Table of Fermi velocity and density of states near the Fermi level for crystals of space group P4/mmm

The following table holds results for 9 crystals of space group P4/mmm, namely their Fermi velocity and density of states near the Fermi level. These were computed with LDA in Quantum ESPRESSO. The crystal structures used here were relaxed beforehand with PBEsol. The mean atomic mass follows from the formula of each crystal, so it is known before any calculation is run.

```
crystal	mean Fermi velocity (×10⁵ m/s)	DOS within 0.2 eV of the Fermi level (states/eV per atom)	mean atomic mass (u)
NiPtRu2	3.04	1.633	114.0
NiIr	3.98	1.208	125.5
BeNiPt2	3.59	0.870	114.5
FeNi	4.41	0.670	57.3
Al2CoNi	3.84	0.569	42.9
SrMg2Tl	6.30	0.555	85.2
TaVC2	5.30	0.492	64.0
InAg	11.86	0.332	111.3
AgAu	12.26	0.279	152.4
```

The two ends of the Fermi velocity column are AgAu, whose value of 12.26 ×10⁵ m/s is the highest, and NiPtRu2, whose value of 3.04 ×10⁵ m/s is the lowest. Across most of the table, the crystals with a higher density of states near the Fermi level are the ones with a lower Fermi velocity. This does not hold for NiIr and BeNiPt2. Although NiIr has the higher density of states near the Fermi level of the two (1.208 states/eV per atom against 0.870 states/eV per atom), its Fermi velocity is higher, at 3.98 ×10⁵ m/s against 3.59 ×10⁵ m/s. Taken together, the 5 crystals in the table that contain nickel have a mean Fermi velocity of 3.77 ×10⁵ m/s. For the other crystals, the mean is 8.93 ×10⁵ m/s.